Here 8 point defects in crystals that contain indium are compared by their distance to the site's neighbours and change in volume per atom, each value calculated with PET-MAD-S 1.6 as implemented in UPET 0.3.1.

| crystal | crystal structure | defect | mean distance to neighbours (Å) | change in volume (%) |
|---|---|---|---|---|
| In2AsN | R3m | 25% Sn | 2.3312 | 2.19 |
| Li4In2CdPd | R3m | Au-doped, cell of 32 atoms | 2.9956 | -1.30 |
| Ga3In4AsP6 | Cm | 25% Pb | 2.6701 | 2.69 |
| Al2In4Sb3P3 | Cm | 16.7% Ge | 2.5566 | 0.40 |
| In5Sb3As2 | R3m | 20% Mg | 2.7018 | -1.09 |
| Sc2AlIn3N6 | P3m1 | Ti-doped, cell of 36 atoms | 2.1415 | -0.57 |
| InAs | Cmc2_1 | 25% Te, +1.2% biaxial strain in the (11-20) plane | 2.8809 | 5.43 |
| GaInN2 | R3m | 6.25% O | 2.0954 | 0.16 |

At the top of the range stands Au-doped Li4In2CdPd, with a distance to the site's neighbours of 2.9956 Å. At the bottom stands GaInN2 with 6.25% O, with 2.0954 Å. For this set, knowing distance to the site's neighbours tells us little about change in volume per atom.